This page collects calculated distance to the site's neighbours, maximum gap near the Fermi level and maximum atomic spin moment for 14 point defects in crystals that contain hydrogen. The calculations used PBE as implemented in VASP.

| crystal | crystal structure | defect | mean distance to neighbours (Å) | max. gap near the Fermi level (eV) | max. spin moment of an atom (μB) |
|---|---|---|---|---|---|
| MgAs2H4O8 | P-1 | Si-doped, cell of 30 atoms | 1.6395 | 3.483 | 0.3 |
| LiH2N | Fddd | 25% Si | 1.5288 | 0.682 | 0.2 |
| LiH | rock salt | Co-doped, cell of 54 atoms | 1.7912 | 1.013 | 1.5 |
| YHSe | P-6m2 | Bi-doped, cell of 24 atoms | 3.0391 | 1.410 | 0.3 |
| CrInH2O4 | Pm | Hg-doped, cell of 32 atoms | 2.3490 | 1.147 | 2.7 |
| CaHClO | P6_3mc | 12.5% P | 1.4024 | 3.061 | 0.3 |
| Li4H3BrO3 | P2_1/m | 6.25% Co | 2.1456 | 2.338 | 1.8 |
| MgZnH4O4 | – | Li-doped, sheet, cell of 40 atoms | 2.1648 | 2.567 | 0.1 |
| LaHO | P4/nmm | 12.5% N | 2.4609 | 1.976 | 0.4 |
| FeH4Cl2O2 | C2/m | 12.5% N | 1.0203 | 0.299 | 3.7 |
| KVH3 | cubic perovskite | Cr-doped, cell of 40 atoms | 1.9439 | 0.405 | 3.6 |
| CaH2CClO3 | C2/m | Te-doped, cell of 32 atoms | 2.3550 | 1.718 | 0.4 |
| CaH2O2 | – | 12.5% F, sheet | 2.3244 | 3.805 | 0.4 |
| BaTiH2Se2 | Pmm2 | P-doped, cell of 24 atoms | 2.6961 | 0.348 | 0.3 |

The maximum atomic spin moment and the distance to the site's neighbours show no clear relation in this table.